A table of density of states near the Fermi level and outward shift of the neighbours for carbon vacancies

The density of states near the Fermi level and outward shift of the neighbours shown for these 12 carbon vacancies are calculated values, obtained with PBEsol in Quantum ESPRESSO 7.5.

```
crystal,crystal structure,defect,DOS within 0.4 eV of the Fermi level (states/eV per atom),mean outward shift of neighbours (Å)
Sr2Y2P2C,P-6m2,"C vacancy, cell of 27 atoms",0.38,0.14
Zr2Al4C5,R-3m,"C vacancy (next to 3 Al and 3 Zr), cell of 32 atoms",0.16,0.13
ZrNbCN,P4/mmm,"C vacancy, cell of 31 atoms",0.37,0.10
Ti2CN,Amm2,"C vacancy (site 2 of 3), cell of 23 atoms",0.32,0.08
Si5C,I-4m2,"C vacancy, cell of 29 atoms",0.15,0.08
ZrTa4C5,I4/m,"C vacancy (next to 4 Ta and 2 Zr), cell of 29 atoms",0.33,0.07
Nb3WC4,Pm-3m,"C vacancy (next to 6 Nb), cell of 31 atoms",0.43,0.07
Zr3CN,R3c,"C vacancy, cell of 29 atoms",0.64,0.05
Nb2CN,P-3m1,"C vacancy, +2% biaxial strain in the (0001) plane, cell of 35 atoms",0.45,0.05
Ti2C,Fd-3m,"C vacancy, cell of 23 atoms",0.72,0.02
NbMoCN,P3m1,"C vacancy, cell of 35 atoms",0.38,0.01
GaMo2C,P6_3/mmc,"C vacancy, cell of 31 atoms",0.53,-0.11
```

At the top stands the C vacancy in Ti2C, whose density of states near the Fermi level of 0.72 states/eV per atom is the highest in the table. At the other end lies the C vacancy in Si5C, at 0.15 states/eV per atom. A larger outward shift of the neighbours generally goes with a lower density of states near the Fermi level here, although individual crystals may not follow it.

One pair that goes against it is the C vacancy in Sr2Y2P2C and the C vacancy in Ti2CN. Although the C vacancy in Sr2Y2P2C has the larger outward shift of the neighbours, 0.14 Å compared with 0.08 Å, its density of states near the Fermi level of 0.38 states/eV per atom is higher than the 0.32 states/eV per atom of the C vacancy in Ti2CN. The C vacancy in Zr3CN and the C vacancy in NbMoCN likewise do not follow the rule. The outward shift of the neighbours of the C vacancy in Zr3CN is 0.05 Å and thus larger than that of the C vacancy in NbMoCN at 0.01 Å, whereas the density of states near the Fermi level of the C vacancy in Zr3CN, 0.64 states/eV per atom, is higher than that of the C vacancy in NbMoCN, 0.38 states/eV per atom.